## Computed values of mean nearest-neighbour distance, work function and maximum atomic spin moment for films that contain manganese

Calculations with PBE, run in Quantum ESPRESSO 7.5, provide the mean nearest-neighbour distance, work function and maximum atomic spin moment of the 9 films that contain manganese listed below.

| crystal | crystal structure | film | mean nearest-neighbour distance (Å) | work function (eV) | max. spin moment of an atom (μB) |
|---|---|---|---|---|---|
| MnS(001) | rock salt | 5.1 Å | 2.53 | 4.3 | 4.2 |
| ScMnAu4(010) | C2/m | 7.2 Å | 2.74 | 4.0 | 4.1 |
| CaMn2Pb2(100) | I4/mmm | 4.5 Å | 2.92 | 3.9 | 3.9 |
| VMnBi2(11-20) | P-3m1 | 6.3 Å | 2.77 | 4.3 | 3.8 |
| MnNi2(110) | I4/mmm | 3.7 Å | 2.40 | 4.6 | 3.7 |
| MnZn3(111) | Cu3Au type | 6.6 Å | 2.68 | 4.4 | 3.6 |
| MnNi(110) | CsCl type | 6.2 Å | 2.48 | 4.6 | 3.6 |
| MnAl2Cu(110) | P4/mmm | 4.0 Å | 2.54 | 4.4 | 3.2 |
| NbMnP2(10-10) | P-3m1 | 5.7 Å | 2.39 | 4.9 | 2.9 |

A larger work function is usually accompanied by a smaller maximum atomic spin moment in this table. An exception is MnS(001) compared with CaMn2Pb2(100). Its work function is larger: 4.3 eV versus 3.9 eV. Its maximum atomic spin moment is larger: 4.2 μB versus 3.9 μB.